# Calculated mean nearest-neighbour distance, density of states near the Fermi level, band gap and density for crystals that contain scandium

The table lists the mean nearest-neighbour distance, density of states near the Fermi level, band gap and density of 12 crystals that contain scandium, calculated with PBE in CP2K 2026.2.

| crystal | mean nearest-neighbour distance (Å) | DOS within 0.2 eV of the Fermi level (states/eV per atom) | band gap (eV) | density (g/cm³) |
|---|---|---|---|---|
| ScAl3 (Cu3Au type) | 2.90 | 0.33 | 0.00 | 3.023 |
| ScSi (Cmcm) | 2.60 | 0.53 | 0.00 | 3.352 |
| KScCuO3 (Imm2) | 2.01 | 0.18 | 0.00 | 4.210 |
| Sc2SiGe (Amm2) | 2.65 | 0.51 | 0.00 | 4.236 |
| MgSc2V2Cd (Cmmm) | 2.78 | 0.75 | 0.00 | 4.629 |
| YSc2N3 (P-3m1) | 2.31 | 0.02 | 0.00 | 4.855 |
| ScInGe (half-Heusler) | 2.91 | 1.00 | 0.00 | 5.074 |
| LaScSn (I4/mmm) | 3.19 | 1.48 | 0.00 | 5.580 |
| ScZr2C3 (I4/mmm) | 2.34 | 0.34 | 0.00 | 5.660 |
| LuScMn2O6 (P-3m1) | 1.98 | 0.09 | 0.00 | 5.957 |
| ScAuTe2 (R3m) | 2.79 | 0.47 | 0.00 | 6.197 |
| ScZn2Au (Heusler) | 2.78 | 0.32 | 0.00 | 9.347 |

The mean nearest-neighbour distance ranges from 1.98 Å for LuScMn2O6 to 3.19 Å for LaScSn. For most crystals, the higher the density of states near the Fermi level, the larger the mean nearest-neighbour distance. Compare ScSi and ScAl3. With 0.53 states/eV per atom, the density of states near the Fermi level of ScSi is higher than the 0.33 states/eV per atom of ScAl3, yet its mean nearest-neighbour distance, 2.60 Å, is smaller than 2.90 Å.

As PBE usually gives volumes a little above measured values, the densities are expected to be slightly too low.